Surface energy, mean nearest-neighbour distance, density of states near the Fermi level and work function of films with (100) faces

The 8 films with (100) faces in the table come with their surface energy, mean nearest-neighbour distance, density of states near the Fermi level and work function. These are PBEsol results from VASP 6.6.1.

```
crystal       crystal structure    film  surface energy (J/m²)  mean nearest-neighbour distance (Å)  DOS within 0.2 eV of the Fermi level (states/eV per atom)  work function (eV)
LaSn2(100)                 Cmmm   4.5 Å                   0.95                               3.0850                                                        0.9                 3.3
ZrHfAs4(100)             Pmn2_1   5.5 Å                   1.46                               2.6776                                                        0.4                 4.6
AlCu3(100)                 Pmmn   4.2 Å                   1.51                               2.5426                                                        0.4                 4.7
Al6Co(100)               I4/mmm   4.2 Å                   1.58                               2.6196                                                        0.7                 4.2
MnCoAs(100)                Pmm2  12.4 Å                   1.59                               2.3366                                                        0.8                 4.3
NiCu6(100)                 C2/m   8.3 Å                   1.84                               2.4489                                                        0.4                 4.7
ZrTiN(100)               Pmn2_1   7.9 Å                   2.53                               2.0509                                                        0.9                 3.1
W2Mo3(100)                 C2/m   3.5 Å                   3.46                               2.4658                                                        1.1                 4.3
```

Crystals with a higher density of states near the Fermi level mostly have a smaller work function. W2Mo3(100) and LaSn2(100) go against this tendency. W2Mo3(100) has the higher density of states near the Fermi level (1.1 states/eV per atom against 0.9 states/eV per atom), but its work function is larger (4.3 eV against 3.3 eV).